Mean nearest-neighbour distance, maximum zone-centre phonon frequency without LO shift and minimum optical phonon frequency for a set of crystals that contain aluminium

The following values of mean nearest-neighbour distance, maximum zone-centre phonon frequency without LO shift and minimum optical phonon frequency were calculated for 10 crystals that contain aluminium with PBEsol, using VASP 6.6.1. The mean atomic mass is derived from the formula of each crystal and is not a calculated quantity.

| crystal | mean nearest-neighbour distance (Å) | mean atomic mass (u) | max. phonon at Γ, no LO shift (cm⁻¹) | min. optical phonon at Γ (cm⁻¹) |
|---|---|---|---|---|
| ZrAlAu (half-Heusler) | 2.7070 | 105 | 257.2 | 195 |
| Al3NiIrRu (P3m1) | 2.5219 | 72 | 353.5 | 155 |
| AlCu2Ru (Heusler) | 2.5361 | 64 | 277.1 | 185 |
| Al2SbAsP2 (P3m1) | 2.4402 | 52 | 450.8 | 20 |
| AlGa4InP6 (R3) | 2.3689 | 51 | 436.5 | 68 |
| AlGaIn2N4 (Pm) | 1.9647 | 48 | 694.1 | 93 |
| Al5Cu (P-3m1) | 2.6986 | 33 | 323.0 | 13 |
| ZnAl7 (P4/mmm) | 2.8206 | 32 | 323.9 | 111 |
| Al2GaPN2 (Cm) | 1.9825 | 30 | 673.1 | 154 |
| Al4PN3 (Cm) | 1.9614 | 23 | 641.8 | 141 |

The mean nearest-neighbour distance ranges from 1.9614 Å for Al4PN3 to 2.8206 Å for ZnAl7. Crystals with a larger mean nearest-neighbour distance tend to have a lower maximum zone-centre phonon frequency without LO shift. The tendency does not hold for ZnAl7 and AlCu2Ru. The mean nearest-neighbour distance of ZnAl7 is larger, 2.8206 Å against 2.5361 Å, but its maximum zone-centre phonon frequency without LO shift, 323.9 cm⁻¹, is higher than that of AlCu2Ru, 277.1 cm⁻¹.